Table of minimum direct gap and effective electron mass for crystals of four elements

For 11 crystals of four elements I calculated the minimum direct gap and effective electron mass with LAK, running the calculations in VASP 6.6.1. The table lists the results. All structures come from an earlier relaxation with PBE, and I used them as they were. Unlike the other columns, the mean atomic mass needs no calculation beyond the formula.

| crystal | structure | mean atomic mass (u) | minimum direct gap (eV) | electron mass (mₑ) |
|---|---|---|---|---|
| HgPbTeSe | R3m | 153.6 | 0.503 | 0.074 |
| TaPb2BiS6 | C2/m | 99.7 | 1.118 | 0.332 |
| Rb2Sr2I3Cl3 | Pmmm | 83.3 | 4.118 | 0.411 |
| YPb2BiO6 | Fm-3m | 80.8 | 2.476 | 0.354 |
| K2CdSiSe4 | I-4 | 66.8 | 2.677 | 0.297 |
| Zn3Cd5SeS7 | R3m | 66.3 | 1.905 | 0.183 |
| AlAgSeS | I2_12_12_1 | 61.5 | 2.411 | 0.225 |
| Mg3Cd5SeS7 | R3m | 58.6 | 2.147 | 0.243 |
| ScTiTaO6 | P4_2nm | 41.1 | 2.910 | 2.271 |
| Mg2SiSnN4 | Pc | 31.4 | 2.994 | 0.291 |
| CsPH2O4 | P2_1/m | 28.7 | 5.511 | 0.469 |

Crystals with a larger effective electron mass mostly have a larger minimum direct gap as well. TaPb2BiS6 has a larger effective electron mass than AlAgSeS (0.332 mₑ against 0.225 mₑ), yet its minimum direct gap is smaller (1.118 eV against 2.411 eV). YPb2BiO6 and Mg2SiSnN4 also go against the tendency. YPb2BiO6 has the larger effective electron mass (0.354 mₑ against 0.291 mₑ), yet its minimum direct gap of 2.476 eV is smaller than that of Mg2SiSnN4, which is 2.994 eV. The mean effective electron mass comes to 1.031 mₑ over the 3 crystals that contain oxygen, and to 0.257 mₑ over all others.

Whether each of these crystals can be made is not something these calculations can tell. A few exist only on paper.